Maximum atomic spin moments for a set of crystals of space group P4mm that contain platinum

Below are the maximum atomic spin moments of 12 crystals of space group P4mm that contain platinum. They come from PBE calculations in VASP. The mean atomic mass comes from the chemical formula, not from the calculations.

```json
[
  {"crystal": "Al5Co2PtRu2", "mean atomic mass (u)": 65.0, "max. spin moment of an atom (μB)": 0.4},
  {"crystal": "FeCoNi9Pt", "mean atomic mass (u)": 69.8, "max. spin moment of an atom (μB)": 2.9},
  {"crystal": "Fe4CoNi2Pt", "mean atomic mass (u)": 74.3, "max. spin moment of an atom (μB)": 2.9},
  {"crystal": "FeCo3Ni3Pt", "mean atomic mass (u)": 75.5, "max. spin moment of an atom (μB)": 2.8},
  {"crystal": "FeNi4Cu2Pt", "mean atomic mass (u)": 76.6, "max. spin moment of an atom (μB)": 2.9},
  {"crystal": "AlCoNiPt", "mean atomic mass (u)": 84.9, "max. spin moment of an atom (μB)": 1.3},
  {"crystal": "FeNi4Pd2Pt", "mean atomic mass (u)": 87.3, "max. spin moment of an atom (μB)": 3.0},
  {"crystal": "MnFeNiPt", "mean atomic mass (u)": 91.1, "max. spin moment of an atom (μB)": 3.6},
  {"crystal": "MnCoNiPt", "mean atomic mass (u)": 91.9, "max. spin moment of an atom (μB)": 2.9},
  {"crystal": "MnFeCo2Ni2Pt2", "mean atomic mass (u)": 92.0, "max. spin moment of an atom (μB)": 3.3},
  {"crystal": "Ni2PdPt", "mean atomic mass (u)": 104.7, "max. spin moment of an atom (μB)": 0.8},
  {"crystal": "Co2PdPt", "mean atomic mass (u)": 104.8, "max. spin moment of an atom (μB)": 1.9}
]
```

The largest maximum atomic spin moment in the table belongs to MnFeNiPt (3.6 μB). The smallest maximum atomic spin moment belongs to Al5Co2PtRu2 (0.4 μB). No clear trend connects the maximum atomic spin moment with the mean atomic mass in this set. Some of these crystals exist only on paper. The calculations do not show whether all of them can be made.